## Crystals that contain rhodium: density of states near the Fermi level and formation energy

This table gives the density of states near the Fermi level and formation energy of 11 crystals that contain rhodium as calculated with PBE in Quantum ESPRESSO 7.5. The mean atomic mass in the table is not a calculated result but follows directly from the formula.

| crystal | structure | mean atomic mass (u) | DOS within 0.2 eV of the Fermi level (states/eV per atom) | formation energy (eV/atom) |
|---|---|---|---|---|
| Cr6RhRuN2 | P4/mmm | 54.4 | 1.31 | -0.212 |
| AuRhPb4 | I422 | 188.1 | 0.54 | -0.049 |
| AgPtRh3 | R3m | 122.3 | 1.54 | 0.099 |
| Al4Ni2RhRu | R-3m | 53.7 | 0.54 | -0.747 |
| TiAl2Rh | R-3m | 51.2 | 0.99 | -0.426 |
| LiAl2Rh | Heusler | 41.0 | 0.38 | -0.709 |
| Al2Rh | P4/mmm | 52.3 | 0.42 | -0.694 |
| RhRu3 | Pmmn | 101.5 | 1.01 | 0.006 |
| CuRh | NiAs type | 83.2 | 1.43 | 0.081 |
| Al4Rh | R-3m | 42.2 | 0.47 | -0.320 |
| FeNi2Rh | Pmm2 | 69.0 | 0.87 | -0.073 |

Of all crystals in the table, AgPtRh3 has the highest formation energy, at 0.099 eV/atom, and Al4Ni2RhRu the lowest, at -0.747 eV/atom. As a rule, where the mean atomic mass is higher, the formation energy is higher too. Compare Al4Ni2RhRu with Al4Rh: although Al4Ni2RhRu has the higher mean atomic mass, 53.7 u as opposed to 42.2 u, its formation energy (-0.747 eV/atom) is lower than that of Al4Rh (-0.320 eV/atom). The tendency is broken by AuRhPb4 and CuRh as well. Here the higher mean atomic mass belongs to AuRhPb4, 188.1 u as opposed to 83.2 u, whereas the formation energy is lower for AuRhPb4 (-0.049 eV/atom) than for CuRh (0.081 eV/atom). A mean formation energy of -0.579 eV/atom is found for the 5 crystals that contain aluminium, compared with -0.025 eV/atom for all others.